## Formation energy and volume per atom of crystals of space group Cc

We ran PET-OMAD-S in UPET 0.3.1 on 8 crystals of space group Cc. What came out is the formation energy and volume per atom you see in the table.

| crystal | formation energy (eV/atom) | volume per atom (Å³) |
|---|---|---|
| AgHgAsS3 | -0.150 | 21.50 |
| AlIn2P3 | -0.317 | 23.58 |
| Ga2InP3 | -0.326 | 21.75 |
| Cu2GeS3 | -0.371 | 17.90 |
| Sr2Hf2Pb2As | -0.449 | 27.52 |
| AlGa2P3 | -0.455 | 20.23 |
| Pb4TeS3 | -0.484 | 27.53 |
| Ga2S3 | -0.691 | 21.33 |

What about the volume per atom and the formation energy? In this table I don't see a clear link between them. Compare AgHgAsS3 and Ga2S3. The volume per atom is almost the same, 21.50 Å³ and 21.33 Å³. The formation energy isn't: -0.150 eV/atom against -0.691 eV/atom. Which crystal has the highest formation energy? That's AgHgAsS3, at -0.150 eV/atom. The lowest belongs to Ga2S3, at -0.691 eV/atom. Mean formation energy: -0.491 eV/atom for the 3 crystals that contain gallium, -0.354 eV/atom for the others.